We ran r2SCAN calculations in the unnamed code for 9 point defects in crystals that contain oxygen. The table gives the resulting maximum gap near the Fermi level and maximum atomic spin moment for each of them. For the geometry, we used structures that had already been relaxed with PBEsol.

| crystal | crystal structure | defect | max. gap near the Fermi level (eV) | max. spin moment of an atom (μB) |
|---|---|---|---|---|
| Ti2FeCuO6 | R3 | Cu vacancy, cell of 39 atoms | 0.3 | 3.85 |
| BaMnO3 | cubic perovskite | Ba vacancy, cell of 39 atoms | 0.8 | 2.33 |
| TiO2 | Imma | Er-doped, +3% biaxial strain in the (100) plane, cell of 30 atoms | 1.2 | 3.29 |
| TiNi4SiO8 | F-43m | Sb-doped, cell of 28 atoms | 1.4 | 1.63 |
| SrCaTi2O6 | I-42m | Ca vacancy, cell of 39 atoms | 2.5 | 0.11 |
| ZrHf3O8 | Pmm2 | Bi-doped, cell of 24 atoms | 3.5 | 0.14 |
| LuScSi2O7 | C2 | Si vacancy, cell of 32 atoms | 3.5 | 0.93 |
| ScInSi2O7 | C2 | Zn-doped, cell of 44 atoms | 4.3 | 0.13 |
| SiCO4 | P2 | Si vacancy (site 2 of 2), cell of 35 atoms | 5.4 | 0.63 |

In most cases, the crystal with the larger maximum gap near the Fermi level has the smaller maximum atomic spin moment. This does not hold for the Si vacancy in SiCO4 and the Ca vacancy in SrCaTi2O6. The maximum gap near the Fermi level of the Si vacancy in SiCO4 is larger (5.4 eV against 2.5 eV), but its maximum atomic spin moment of 0.63 μB is larger than the 0.11 μB of the Ca vacancy in SrCaTi2O6. The mean maximum gap near the Fermi level is 1.3 eV for the 4 crystals that contain titanium and 3.5 eV for all others. The largest maximum gap near the Fermi level in the table belongs to the Si vacancy in SiCO4, with 5.4 eV, and the smallest to the Cu vacancy in Ti2FeCuO6, with 0.3 eV.